The electron mean free path at 300 K, phonon-limited resistivity at 300 K and shear modulus of 15 crystals that contain platinum appear in the table that follows. They come from calculations with PBEsol, carried out in the unnamed code.

| crystal | structure | electron mean free path at 300 K (nm) | resistivity from phonons at 300 K (μΩ cm) | shear modulus (GPa) |
|---|---|---|---|---|
| Al2NiPt | Heusler | 13.1 | 10 | 48.0 |
| Ta2Al3Pt | P6_3/mmc | 14.2 | 19 | 114.8 |
| NiPtSiGe | Pmn2_1 | 8.8 | 18 | 71.6 |
| Ti2Al2NiCu2Pt | P-4m2 | 3.8 | 65 | 54.6 |
| PtRhRu2 | P4mm | 5.5 | 10 | 181.1 |
| TiNbPtRu | P4mm | 10.8 | 30 | 80.2 |
| Al3PtRhRu | P4mm | 37.7 | 9 | 99.9 |
| NbPt3 | P6_3/mmc | 6.7 | 43 | 108.7 |
| PtRuW2 | Pmm2 | 4.7 | 21 | 167.4 |
| Al3NiPtRh | P4mm | 15.6 | 13 | 67.0 |
| Al3NiPtRu | P4mm | 17.7 | 12 | 90.0 |
| CoPtSiGe | Pmn2_1 | 9.1 | 27 | 88.0 |
| V7Pt | Im-3m | 7.3 | 17 | 72.3 |
| Pt2B | Pnnm | 10.8 | 13 | 61.8 |
| AlPt7 | Fm-3m | 5.1 | 14 | 77.7 |

In this table there is no clear relation between the shear modulus and the electron mean free path at 300 K. Splitting the table, the mean shear modulus is 123.7 GPa for the 5 crystals that contain ruthenium and 76.5 GPa for the remaining ones.